Table of band gap and volume per atom for crystals that contain lead

For 8 crystals that contain lead, we calculated the band gap and volume per atom with revPBE, using GPAW, and gathered the results in the table.

```
crystal              band gap (eV)  volume per atom (Å³)
Pb2TeSe (P4/mmm)             0.316                  33.6
GePb3C2 (I-4m2)              0.000                  24.1
Au2Pb (cubic Laves)          0.000                  22.9
Pb2TeSe (R-3m)               0.693                  33.3
Y3PbC (Pm-3m)                0.000                  24.1
SiGePb2C4 (P3m1)             0.265                  15.1
YGe2Pb2 (P-3m1)              0.000                  29.8
Pb2TeSe (P3m1)               1.292                  42.5
```

A larger volume per atom mostly comes with a larger band gap. GePb3C2 and SiGePb2C4 go against this trend. GePb3C2 has the larger volume per atom (24.1 Å³ against 15.1 Å³), yet its band gap is smaller, at 0.000 eV against 0.265 eV. On average, the band gap is 0.767 eV for the 3 crystals that contain selenium and 0.053 eV for the others.